**Degree of spin polarisation near the Fermi level and maximum atomic spin moment in a set of crystals of space group R-3m that contain copper**

Here we have calculated the degree of spin polarisation near the Fermi level and maximum atomic spin moment for 9 crystals of space group R-3m that contain copper, using PBE as the method and FLEUR MaX-R8.1 as the program, and collected the results in a table. Before these calculations, the crystal structures had already been relaxed with a different method, PBEsol.

\begin{tabular}{lrr}
\hline
crystal & degree of spin polarisation (\%) & max. spin moment of an atom (μB) \\
\hline
CoCu2Ag & 53.14 & 1.66 \\
Co2Ni2Cu & 70.03 & 1.64 \\
Co2Cu3 & 39.44 & 1.63 \\
CoCu & 62.98 & 1.60 \\
CoCu3 & 47.10 & 1.55 \\
Ti4FeCuIr2 & 31.60 & 1.02 \\
Ni2Cu3 & 53.14 & 0.40 \\
NiCu3 & 9.14 & 0.19 \\
NiCu2Ag & 10.64 & 0.13 \\
\hline
\end{tabular}

The maximum atomic spin moment and the degree of spin polarisation near the Fermi level generally go up together here: where the maximum atomic spin moment is larger, the degree of spin polarisation near the Fermi level is usually higher too. The comparison of Co2Cu3 with Ni2Cu3 goes against the trend. Although Co2Cu3 has the larger maximum atomic spin moment of the two, 1.63 μB rather than 0.40 μB, its degree of spin polarisation near the Fermi level is lower: 39.44 % against 53.14 %. If we separate the crystals that contain cobalt from the others, we find a mean maximum atomic spin moment of 1.62 μB for these 5 and 0.43 μB for the remaining ones.